Crystals of space group Amm2 compared by density, formation energy, minimum direct gap and mean nearest-neighbour distance

Here we compare density, formation energy, minimum direct gap and mean nearest-neighbour distance for 8 crystals of space group Amm2. The values come from calculations with optB88-vdW, run in SIESTA.

| crystal | density (g/cm³) | formation energy (eV/atom) | minimum direct gap (eV) | mean nearest-neighbour distance (Å) |
|---|---|---|---|---|
| Al4AsP3 | 2.6 | −0.71 | 1.588 | 2.4111 |
| KNbO3 | 4.5 | −2.89 | 2.664 | 2.0976 |
| BaSn2PbO6 | 7.7 | −2.07 | 0.854 | 2.1984 |
| Ga4AsP3 | 4.2 | −0.39 | 0.972 | 2.4120 |
| GeSnO3 | 5.7 | −1.47 | 1.899 | 2.0047 |
| Al4As3P | 3.2 | −0.65 | 1.615 | 2.4515 |
| SnPbO3 | 8.6 | −1.63 | 1.443 | 2.1406 |
| Ga4As3P | 4.7 | −0.36 | 0.237 | 2.4568 |

Of all the crystals here, Ga4As3P has the largest mean nearest-neighbour distance. Its value is 2.4568 Å. The smallest mean nearest-neighbour distance is that of GeSnO3, 2.0047 Å. In most cases, the mean nearest-neighbour distance is larger when the formation energy is higher. This is a tendency, not a law. One exception is GeSnO3 compared with BaSn2PbO6. The formation energy of GeSnO3 is higher (−1.47 eV/atom against −2.07 eV/atom). Its mean nearest-neighbour distance, 2.0047 Å, is still smaller than the 2.1984 Å of BaSn2PbO6.